# Arsenic-doped crystals, with calculated change in volume per atom and maximum gap near the Fermi level

The table lists change in volume per atom and maximum gap near the Fermi level for 12 arsenic-doped crystals. All values were calculated with PBE in VASP.

| crystal | crystal structure | defect | change in volume (%) | max. gap near the Fermi level (eV) |
|---|---|---|---|---|
| PbSe | rock salt | As-doped, cell of 32 atoms | −0.7 | 0.3 |
| SiC | R-3m | As-doped, cell of 28 atoms | 0.4 | 0.3 |
| Y4MgZnSe8 | F-43m | As-doped, cell of 28 atoms | 0.1 | 0.3 |
| Li3SbTe4 | P-43m | As-doped, cell of 32 atoms | −1.7 | 0.4 |
| LiPSe2 | Cc | As-doped, +2.4% biaxial strain in the (100) plane, cell of 32 atoms | 0.3 | 0.5 |
| Sb2O5 | C2/c | As-doped, cell of 28 atoms | −0.1 | 0.6 |
| AlIn2P3 | P3m1 | As-doped, cell of 24 atoms | 0.9 | 0.9 |
| ZnSe | wurtzite | As-doped, +2% biaxial strain in the (0001) plane, cell of 36 atoms | 0.0 | 1.0 |
| Mg3P2 | Ia-3 | As-doped, cell of 40 atoms | 0.6 | 1.5 |
| MgO | rock salt | As-doped, cell of 54 atoms | 4.9 | 2.2 |
| C | diamond | As-doped, cell of 54 atoms | 4.0 | 3.7 |
| ScPO4 | I4_1/amd | As-doped, cell of 36 atoms | 2.0 | 4.0 |

A larger maximum gap near the Fermi level mostly goes with a larger change in volume per atom in this table. Compare As-doped Sb2O5 with As-doped SiC. As-doped Sb2O5 has the larger maximum gap near the Fermi level (0.6 eV against 0.3 eV), but its change in volume per atom is smaller (−0.1 % against 0.4 %). As-doped Li3SbTe4 and As-doped Y4MgZnSe8 also break the trend. As-doped Li3SbTe4 has the larger maximum gap near the Fermi level (0.4 eV against 0.3 eV), but its change in volume per atom of −1.7 % is smaller than the 0.1 % of As-doped Y4MgZnSe8.